**Crystals of space group Fm-3m: mean nearest-neighbour distance and effective hole mass**

The table lists the mean nearest-neighbour distance and effective hole mass of 10 crystals of space group Fm-3m, calculated with PBE in VASP.

```
crystal     mean nearest-neighbour distance (Å)  hole mass (mₑ)
K2TeBr6                                  2.9833             1.7
Rb2ScAgBr6                               2.9328             0.7
Cs2AgSbCl6                               2.9117             0.4
YTl2AuCl6                                2.8671             0.9
BiF3                                     2.5040             2.0
BaSrHf2O6                                2.2582             1.2
Sr2ZrHfO6                                2.2450             1.3
Ba2TaAlO6                                2.1717             1.1
HfTiPb2O6                                2.1631             0.5
ScPb2AsO6                                2.0847             0.6
```

K2TeBr6 and ScPb2AsO6 mark the two ends of the mean nearest-neighbour distance range, at 2.9833 Å and 2.0847 Å respectively. Neither a rising nor a falling trend of the effective hole mass with the mean nearest-neighbour distance can be identified in these data.